Computed net spin moments per atom for a set of crystals that contain magnesium

For 7 crystals that contain magnesium, the net spin moments per atom were calculated with AM05, using SIESTA. The results are gathered in the table below. The crystal structures were relaxed beforehand with PBE, a different method from the one used for these values. The mean atomic mass in the table is not a result of the calculations. It follows directly from the formula.

```json
[
  {"crystal": "Mg2Mn2N (P4/mmm)", "mean atomic mass (u)": 34.5, "net moment per atom (μB)": 0.000},
  {"crystal": "Mg7Ti (P-6m2)", "mean atomic mass (u)": 27.3, "net moment per atom (μB)": 0.172},
  {"crystal": "MgNiO2 (P3m1)", "mean atomic mass (u)": 28.7, "net moment per atom (μB)": 0.500},
  {"crystal": "MgCoO3 (R-3)", "mean atomic mass (u)": 26.2, "net moment per atom (μB)": 0.200},
  {"crystal": "MgMnO3 (R-3)", "mean atomic mass (u)": 25.4, "net moment per atom (μB)": 0.600},
  {"crystal": "Mg2ZnCuO4 (P4mm)", "mean atomic mass (u)": 30.2, "net moment per atom (μB)": 0.000},
  {"crystal": "MgCuO3 (R-3)", "mean atomic mass (u)": 27.2, "net moment per atom (μB)": 0.200}
]
```

Crystals with a higher mean atomic mass tend to have a smaller net spin moment per atom. MgNiO2 and MgCoO3 are one example that goes against this tendency. MgNiO2 has the higher mean atomic mass (28.7 u against 26.2 u), but its net spin moment per atom is larger: 0.500 μB against 0.200 μB.